We consider here 12 crystals of three elements, whose minimum direct gaps were computed with PBE in FLEUR MaX-R8.1 and are listed in the table that follows. The crystal structures had previously been relaxed with rev-vdW-DF2. The mean atomic mass requires no calculation, being determined by the composition.

```
crystal,minimum direct gap (eV),mean atomic mass (u)
MoTeSe (P-6m2),0.586,100.84
W2Te3Se (P3m1),0.851,138.24
MoTeSe (P6_3mc),1.243,100.84
WMoTe4 (P-6m2),0.912,131.70
MgGeO2 (P4/nmm),1.008,32.23
ZnSnSe2 (R3m),0.808,85.51
GePbO2 (P4mm),1.894,77.96
PbBi2Se4 (R-3m),0.343,134.43
WMoS4 (P-6m2),1.502,68.01
GeSnO2 (P4mm),1.922,55.83
AlB2N3 (Cm),3.507,15.10
Ge2As2Te5 (P-3m1),0.391,103.68
```

A higher mean atomic mass tends to go with a smaller minimum direct gap in this table. The tendency does not hold for W2Te3Se and Ge2As2Te5. Although the mean atomic mass of W2Te3Se is higher (138.24 u as against 103.68 u), its minimum direct gap of 0.851 eV is larger than the 0.391 eV of Ge2As2Te5. For the other crystals the mean minimum direct gap is 1.591 eV, while for the 5 that contain selenium it is 0.766 eV. The minimum direct gap ranges from 0.343 eV for PbBi2Se4 to 3.507 eV for AlB2N3.